## Crystals of space group P6_3mc, calculated volume per atom, c-axis lattice thermal conductivity at 300 K and minimum optical phonon frequency

We calculated volume per atom, c-axis lattice thermal conductivity at 300 K and minimum optical phonon frequency for 6 crystals of space group P6_3mc with PET-MAD-S 1.6+D3(BJ), using UPET 0.3.1. The table gives the results.

| crystal | volume per atom (Å³) | c-axis lattice thermal conductivity at 300 K (W/(m K)) | min. optical phonon at Γ (cm⁻¹) |
|---|---|---|---|
| SiC | 10.2 | 312.5 | 191.6 |
| CaAlPO | 17.2 | 9.7 | 102.3 |
| CaAlAsO | 18.2 | 7.3 | 84.3 |
| CaAlSbO | 21.0 | 4.5 | 64.1 |
| CaAlBiO | 22.0 | 3.9 | 46.4 |
| BiTeCl | 32.8 | 0.8 | 20.2 |

Of the crystals listed, BiTeCl has the largest volume per atom (32.8 Å³) and SiC the smallest volume per atom (10.2 Å³). Without exception, sorting by minimum optical phonon frequency reverses the order obtained by sorting by volume per atom. Along CaAlPO 17.2 Å³, CaAlAsO 18.2 Å³, CaAlSbO 21.0 Å³, CaAlBiO 22.0 Å³, where only one element changes down its group, the volume per atom rises at each step.